For 8 films that contain germanium, the density of states near the Fermi level, work function and maximum atomic spin moment were calculated with PBEsol, using the unnamed plane-wave code. The results are collected in the table that follows.

| crystal | crystal structure | film | DOS within 0.2 eV of the Fermi level (states/eV per atom) | work function (eV) | max. spin moment of an atom (μB) |
|---|---|---|---|---|---|
| Ti3Mn3Rh3Ge2Pb(110) | – | 13 Å, Pb at the surface | 0.597 | 4.11 | 2.602 |
| Co5Si3Ge2(100) | C2/m | 17.9 Å | 0.616 | 4.77 | 0.483 |
| MgMnGe(100) | P4/nmm | 9.6 Å | 0.698 | 4.31 | 2.643 |
| TiCoGe(10-10) | P-62m | 15.8 Å | 0.862 | 4.04 | 0.881 |
| Fe4GeSn3(10-11) | – | 8 Å, Ge at the surface | 0.890 | 4.73 | 2.218 |
| HfMnGe(10-10) | P-62m | 22.6 Å | 0.895 | 3.82 | 2.756 |
| FeGe(001) | P2_13 | 6.9 Å | 0.924 | 4.50 | 1.881 |
| ThMn2Ge2(100) | I4/mmm | 4.0 Å | 1.029 | 4.24 | 2.200 |

Within this set, work function and density of states near the Fermi level vary without an evident link. The highest density of states near the Fermi level in the table belongs to ThMn2Ge2(100) (1.029 states/eV per atom), the lowest to Ti3Mn3Rh3Ge2Pb(110) (0.597 states/eV per atom).